# Data set: formation energy, density, mean nearest-neighbour distance and net spin moment per atom of crystals that contain ruthenium

This data set contains 8 crystals that contain ruthenium. For each, the unnamed code with PBEsol provides the calculated formation energy, density, mean nearest-neighbour distance and net spin moment per atom.

| crystal | structure | formation energy (eV/atom) | density (g/cm³) | mean nearest-neighbour distance (Å) | net moment per atom (μB) |
|---|---|---|---|---|---|
| CoNiRu | P2_1/m | 0.1364 | 10.60 | 2.482 | 0.5 |
| SrRuS3 | Imma | -0.8444 | 4.80 | 2.460 | 0.3 |
| Fe6Ni3IrRu2 | Cmmm | 0.1295 | 10.78 | 2.437 | 1.3 |
| Co8PdRu | P2/c | 0.1238 | 10.06 | 2.428 | 1.3 |
| ZrRuN | P4/nmm | -0.0009 | 8.37 | 2.117 | 0.1 |
| SrRuO3 | Imma | -1.8776 | 6.60 | 2.072 | 0.4 |
| CaRuO3 | Imma | -1.8790 | 5.60 | 2.032 | 0.3 |
| NbVRu2O8 | Immm | -1.8199 | 6.26 | 1.934 | 0.1 |

The density hardly separates CoNiRu (10.60 g/cm³) from Fe6Ni3IrRu2 (10.78 g/cm³), yet their net spin moments per atom differ clearly, at 0.5 μB and 1.3 μB. In most cases, a crystal whose density is higher also has a larger net spin moment per atom. ZrRuN and SrRuS3 run against this tendency: ZrRuN has the higher density (8.37 g/cm³ against 4.80 g/cm³), yet its net spin moment per atom is smaller (0.1 μB against 0.3 μB). The 3 crystals that contain oxygen have a mean net spin moment per atom of 0.3 μB. The others average 0.7 μB.